This table holds the bulk moduli of 6 crystals of space group P6_3mc that contain sulfur. The numbers come from r2SCAN calculations run in the unnamed code. No calculation is needed for the mean atomic mass. The formula gives it.

```
crystal   bulk modulus (GPa)  mean atomic mass (u)
HgS                       58                 116.3
CdS                       60                  72.2
ZnHgS2                    66                  82.5
Zn2CdS3                   70                  56.6
La4CdS6O                  74                  73.0
ZnS                       78                  48.7
```

HgS has the lowest bulk modulus of all entries. ZnS has the highest bulk modulus. As a rule, a higher mean atomic mass comes with a lower bulk modulus. There may be exceptions. The trend is not strict. For ZnHgS2 the mean atomic mass is 82.5 u, for CdS it is 72.2 u. So ZnHgS2 has the higher mean atomic mass. But the bulk modulus of ZnHgS2 (66 GPa) is higher than that of CdS (60 GPa). In the series ZnS 78 GPa, CdS 60 GPa, HgS 58 GPa, one element is replaced by the next one down its group. Each time, the bulk modulus decreases.